Crystals that contain antimony: formation energy, density and mean nearest-neighbour distance

Listed are 9 crystals that contain antimony with their formation energy, density and mean nearest-neighbour distance, as calculated with rev-vdW-DF2 in CP2K 2026.2. The mean atomic mass column follows directly from each formula and was not calculated.

<table>
<tr><th>crystal</th><th>structure</th><th>formation energy (eV/atom)</th><th>density (g/cm³)</th><th>mean atomic mass (u)</th><th>mean nearest-neighbour distance (Å)</th></tr>
<tr><td>BiSbTe3</td><td>R3m</td><td>−0.1746</td><td>6.771</td><td>143</td><td>3.120</td></tr>
<tr><td>LiAuSb</td><td>P4_222</td><td>−0.1527</td><td>7.761</td><td>109</td><td>2.822</td></tr>
<tr><td>ScGe2SbTe5</td><td>Cm</td><td>−0.3871</td><td>5.657</td><td>106</td><td>2.846</td></tr>
<tr><td>AlIn2Sb3</td><td>Cm</td><td>−0.1006</td><td>5.015</td><td>104</td><td>2.769</td></tr>
<tr><td>Ga2InSb3</td><td>Imm2</td><td>−0.1049</td><td>5.329</td><td>103</td><td>2.721</td></tr>
<tr><td>Ga3InSb4</td><td>P-43m</td><td>−0.0979</td><td>5.301</td><td>101</td><td>2.729</td></tr>
<tr><td>GeBi3SbS7</td><td>P3m1</td><td>−0.4330</td><td>5.775</td><td>87</td><td>2.764</td></tr>
<tr><td>Ge2Sb2Se5</td><td>Cm</td><td>−0.2204</td><td>5.313</td><td>87</td><td>2.684</td></tr>
<tr><td>Al3Ga2Sb5</td><td>Imm2</td><td>−0.1769</td><td>4.571</td><td>83</td><td>2.691</td></tr>
</table>

A higher mean atomic mass generally goes with a larger mean nearest-neighbour distance in this set. One exception is Ga2InSb3 compared with GeBi3SbS7: its mean atomic mass is higher (103 u against 87 u), but its mean nearest-neighbour distance is smaller (2.721 Å against 2.764 Å). Of the crystals listed, BiSbTe3 has the largest mean nearest-neighbour distance (3.120 Å) and Ge2Sb2Se5 the smallest mean nearest-neighbour distance (2.684 Å).